Calculated values of gap between filled and empty levels and defect formation energy are given for 6 point defects in crystals that contain bromine. All calculations were carried out in GPAW at the LDA level.

```
crystal   crystal structure                                                      defect  gap between filled and empty levels (eV)  defect formation energy (eV)
CsPb2Br5             I4/mcm                  Br vacancy (4-fold site), cell of 31 atoms                                     0.000                          3.49
Cu2BrCl               P2_13  Cu vacancy (next to 1 Br, 3 Cl and 1 Cu), cell of 31 atoms                                     0.000                         −0.49
RbKIBr                  R3m                          Rb-on-K antisite, cell of 28 atoms                                     3.676                          0.00
CsPbBr3              I4/mcm                  Br vacancy (6-fold site), cell of 29 atoms                                     0.000                          3.38
Na2BrCl                R-3m                         Na-on-Br antisite, cell of 28 atoms                                     1.398                          5.28
MgSn2Br6              P-31m                                Br vacancy, cell of 26 atoms                                     0.000                          2.83
```

Within this set of crystals, the gap between filled and empty levels cannot be inferred from the defect formation energy, since no clear connection between the two is present.